### Worked example: transverse speed of sound, minimum optical phonon frequency, formation energy and maximum zone-centre phonon frequency without LO shift of crystals that contain nitrogen

The table below lists the transverse speed of sound, minimum optical phonon frequency, formation energy and maximum zone-centre phonon frequency without LO shift of 8 crystals that contain nitrogen, all calculated with PET-OMat-S in UPET 0.3.1.

\begin{tabular}{lrrrrr}
\hline
crystal & structure & transverse speed of sound (km/s) & min. optical phonon at Γ (cm⁻¹) & formation energy (eV/atom) & max. phonon at Γ, no LO shift (cm⁻¹) \\
\hline
B5P4N & Cm & 6.685 & 167 & -0.36 & 892 \\
TaNbCN & R-3m & 3.518 & 71 & -0.81 & 696 \\
Sc2AlInN4 & R-3m & 4.501 & 109 & -1.14 & 652 \\
YSc2N3 & P2\_1/m & 5.228 & 137 & -1.86 & 611 \\
Ta2Nb3N5 & C2/m & 2.879 & -151 & -0.93 & 590 \\
Ti4SiN3 & P6\_3/mmc & 5.084 & 72 & -1.52 & 575 \\
Y6ScInN8 & C2/m & 4.229 & 90 & -1.54 & 557 \\
ZrHf3Ti2N6 & C2/m & 3.760 & 105 & -1.78 & 555 \\
\hline
\end{tabular}

There is a tendency here: the higher the transverse speed of sound, the higher the minimum optical phonon frequency. It does not hold for every pair. Not every pair follows this. The minimum optical phonon frequency of Ti4SiN3 (72 cm⁻¹) is lower than that of ZrHf3Ti2N6 (105 cm⁻¹), even though Ti4SiN3 has a higher transverse speed of sound, 5.084 km/s against 3.760 km/s. The highest transverse speed of sound in this table is that of B5P4N, 6.685 km/s, while the lowest is that of Ta2Nb3N5, 2.879 km/s. When a phonon frequency in this table is negative, it should be read as imaginary. A beginner can take this as a simple rule: an imaginary frequency means the structure is not stable in the form shown.